## Calculated effective hole mass and volume per atom of crystals that contain zinc

Below are 8 crystals that contain zinc. Their effective hole mass and volume per atom were calculated using r2SCAN as implemented in the unnamed plane-wave code.

```
crystal      structure  hole mass (mₑ)  volume per atom (Å³)
Zn4Si3GeO12         R3             2.1                 8.649
ZrTiZn2O6         C2/m             0.9                12.448
ScZnTlO4           R3m             1.4                13.162
ZnCr2S4         spinel             2.0                17.872
TiZnCu2S4       Pmn2_1             0.9                18.890
Zn2SeS            P3m1             0.4                21.133
MgZn2Te3        P6_3mc             0.3                30.285
ZnIn2Te4           I-4             0.2                34.326
```

- Zn4Si3GeO12 has the largest effective hole mass in the table (2.1 mₑ), and ZnIn2Te4 the smallest effective hole mass (0.2 mₑ).
- The effective hole mass generally runs against the volume per atom: where one is larger, the other is usually smaller.
- Not every pair fits. ZnCr2S4 has a volume per atom of 17.872 Å³ and ZrTiZn2O6 one of 12.448 Å³, yet the effective hole mass of ZnCr2S4 (2.0 mₑ) is larger than that of ZrTiZn2O6 (0.9 mₑ).
- The 3 crystals that contain oxygen have a mean effective hole mass of 1.5 mₑ, against 0.8 mₑ for the rest.

Bear in mind that some of these crystals exist only on paper, and calculations of this kind do not tell us which can be made.